Crystals that contain tantalum: maximum atomic spin moments

For 16 crystals that contain tantalum I calculated the maximum atomic spin moments with r2SCAN, using the unnamed code. The results are in the table below. I used structures that had already been relaxed with PBEsol. The mean atomic mass is not a calculated result. It follows from the formula.

| crystal | mean atomic mass (u) | max. spin moment of an atom (μB) |
|---|---|---|
| Ta4Co6CuRu (Cm) | 103.50 | 1.59 |
| TaVSe5 (I4mm) | 89.54 | 1.08 |
| TaCo3Cu2 (Cm) | 80.81 | 1.63 |
| Ta2NbVO8 (Imm2) | 52.81 | 1.73 |
| TaAl2Co3 (Cm) | 68.62 | 1.49 |
| Ta2NbCrN4 (P3m1) | 70.35 | 2.45 |
| Hf2TiTaO8 (Pmm2) | 59.48 | 0.54 |
| HfTi2TaO8 (Cmm2) | 48.60 | 0.42 |
| TaVO4 (Pnc2) | 49.31 | 1.51 |
| TaV2CrC4 (C2/m) | 47.86 | 1.90 |
| TaCo2 (cubic Laves) | 99.61 | 1.44 |
| Zr4TaV3C4N4 (P3m1) | 50.17 | 0.65 |
| TaCrO4 (Pmn2_1) | 49.49 | 2.34 |
| Ta2NbVSe16 (I422) | 88.46 | 1.19 |
| TaFeGe (P-62m) | 103.14 | 2.05 |
| TiTa2NbO8 (Imm2) | 52.56 | 0.54 |

Knowing the maximum atomic spin moment of a crystal here tells you little about its mean atomic mass. The largest maximum atomic spin moment in the table belongs to Ta2NbCrN4 (2.45 μB), the smallest to HfTi2TaO8 (0.42 μB).